# Computed density of states near the Fermi level, density and Fermi velocity for crystals that contain aluminium

For 14 crystals that contain aluminium, the density of states near the Fermi level, density and Fermi velocity given here were obtained from PBE calculations carried out with CP2K 2026.2.

| crystal | DOS within 0.2 eV of the Fermi level (states/eV per atom) | density (g/cm³) | mean Fermi velocity (×10⁵ m/s) |
|---|---|---|---|
| HfAlC2 (P4/mmm) | 0.6 | 8.394 | 4.456 |
| Al2Cu (P4/mmm) | 0.3 | 3.966 | 10.079 |
| Al2CuPt (P2/m) | 0.3 | 9.014 | 7.299 |
| AlCoCu (Pmmm) | 0.6 | 5.776 | 4.482 |
| TiAl (R-3m) | 1.1 | 3.693 | 2.813 |
| Al2W (antifluorite) | 1.1 | 6.933 | 3.780 |
| Al2CoCu (Heusler) | 0.5 | 5.903 | 5.393 |
| Al2NiCu (P2/m) | 0.4 | 5.575 | 6.592 |
| LiAl (Fd-3m) | 0.2 | 1.749 | 5.721 |
| TiAlC2 (P4/mmm) | 0.5 | 4.109 | 4.259 |
| AlIn (R-3m) | 0.5 | 5.260 | 13.375 |
| AlSb (R-3m) | 0.5 | 5.277 | 13.140 |
| Al2NiRu (Heusler) | 0.4 | 6.918 | 4.359 |
| AlCdNiCu (F-43m) | 0.4 | 7.518 | 8.281 |

The density of states near the Fermi level and the density show no clear relation to each other in this table. Of all the crystals in the table, Al2CuPt shows the highest density (9.014 g/cm³) and LiAl the lowest (1.749 g/cm³).